**Calculated volume per atom, maximum zone-centre phonon frequency without LO shift and formation energy of crystals of space group I4/mmm that contain tungsten**

The calculations cover 12 crystals of space group I4/mmm that contain tungsten. They were run with PET-MAD-S 1.6 in UPET. The table collects the resulting volume per atom, maximum zone-centre phonon frequency without LO shift and formation energy.

| crystal | volume per atom (Å³) | max. phonon at Γ, no LO shift (cm⁻¹) | formation energy (eV/atom) |
|---|---|---|---|
| WSi2 | 13.3 | 447.03 | -0.312 |
| Nb2W3 | 16.8 | 218.40 | -0.020 |
| Ta2W3CN4 | 10.7 | 667.89 | -0.376 |
| Ga3W | 14.9 | 212.55 | 0.129 |
| NbW2 | 16.6 | 229.28 | -0.032 |
| Ti2Al12WMo | 15.1 | 419.05 | -0.363 |
| TiTa2W2C5 | 10.6 | 676.68 | -0.448 |
| Al3W2 | 15.2 | 347.84 | 0.058 |
| Ta2NbW5 | 16.6 | 217.14 | -0.066 |
| TaW2 | 16.5 | 186.43 | -0.084 |
| Hf4WN5 | 11.3 | 575.02 | -1.483 |
| Al3W | 14.9 | 390.17 | -0.208 |

Crystals with a higher maximum zone-centre phonon frequency without LO shift mostly have a lower formation energy. This is a tendency, not a strict rule. One exception is Al3W2 against TaW2. Al3W2 has the higher maximum zone-centre phonon frequency without LO shift (347.84 cm⁻¹ against 186.43 cm⁻¹). Yet its formation energy is higher: 0.058 eV/atom against -0.084 eV/atom. The range of the formation energy runs from -1.483 eV/atom for Hf4WN5 to 0.129 eV/atom for Ga3W.